**Values of densities of states near the Fermi level calculated for crystals that contain tellurium**

Listed below are the densities of states near the Fermi level of 14 crystals that contain tellurium, as calculated with PBE using GPAW. The geometries were not relaxed in these calculations but had been optimized earlier with rev-vdW-DF2. The mean atomic mass is given for reference and is derived from the chemical formula alone.

```
crystal     structure  mean atomic mass (u)  DOS within 0.2 eV of the Fermi level (states/eV per atom)
InGe2BiTe5       P3m1                   123                                                      0.313
InGe2SbTe5       P3m1                   113                                                      0.325
HfMoTe3S         P3m1                   115                                                      0.332
Sn2Te2C        I4/mmm                   101                                                      0.385
Ti3Te2Se4       P-3m1                    79                                                      0.398
PtWTe2S2         P3m1                   116                                                      0.505
TaMoTe4         P-6m2                   131                                                      0.530
TaSnTe2S2       P-6m2                   103                                                      0.535
WGeTe2S2         P3m1                    96                                                      0.554
FeSbTe4          P2/m                   115                                                      0.564
PtWTe4           P2/m                   148                                                      0.615
PdMoTe4         P-3m1                   119                                                      0.650
Ti2Te2C        I4/mmm                    73                                                      0.761
Ni4Te3Se         P4mm                    87                                                      0.972
```

Of the crystals listed, Ni4Te3Se has the highest density of states near the Fermi level (0.972 states/eV per atom) and InGe2BiTe5 the lowest density of states near the Fermi level (0.313 states/eV per atom). Within this set, the densities of states near the Fermi level and mean atomic masses show no evident correlation. Among the crystals in the table, 3 contain germanium. Their mean density of states near the Fermi level is 0.397 states/eV per atom, while that of the others is 0.568 states/eV per atom. From calculations of this kind it is not apparent whether all of these crystals can be made. Some of them exist only on paper.